**Crystals of space group Pm that contain palladium: formation energy, Debye temperature and longitudinal speed of sound**

For 10 crystals of space group Pm that contain palladium, we calculated the formation energy, Debye temperature and longitudinal speed of sound with MACE-MPA-0 as implemented in MACE 0.3.16. The mean atomic mass follows from the formula alone and does not come from the calculations.

| crystal | mean atomic mass (u) | formation energy (eV/atom) | elastic Debye temperature (K) | longitudinal speed of sound (km/s) |
|---|---|---|---|---|
| Co3Ni3Pd2 | 71 | 0.0823 | 417 | 5.566 |
| Co2NiPdGe4 | 72 | −0.2880 | 363 | 4.995 |
| Co3PdSi2Ge2 | 61 | −0.3834 | 432 | 5.826 |
| CoPd2PtGe4 | 95 | −0.3985 | 298 | 4.475 |
| NiPdIr2SiGe3 | 99 | −0.4100 | 320 | 4.632 |
| Pd5Pt3Ge8 | 106 | −0.4730 | 261 | 4.110 |
| CoNiPd2Si4 | 55 | −0.5125 | 434 | 6.022 |
| NiPdIr2Si3Ge | 88 | −0.5210 | 366 | 5.146 |
| Nb3Pd4WSi4 | 83 | −0.6016 | 397 | 5.861 |
| NiPd3Pt2Si3 | 95 | −0.6650 | 294 | 4.724 |

- CoNiPd2Si4 shows the highest longitudinal speed of sound, 6.022 km/s. At the other end, Pd5Pt3Ge8 has the lowest longitudinal speed of sound, 4.110 km/s.
- There is a tendency for the Debye temperature to be higher where the longitudinal speed of sound is higher.
- Nb3Pd4WSi4 and Co3Ni3Pd2 run against this tendency. Nb3Pd4WSi4 has the higher longitudinal speed of sound of the two (5.861 km/s against 5.566 km/s), yet its Debye temperature is lower (397 K against 417 K).
- Averaged over the 3 crystals that contain platinum, the longitudinal speed of sound is 4.436 km/s, against 5.435 km/s for the rest.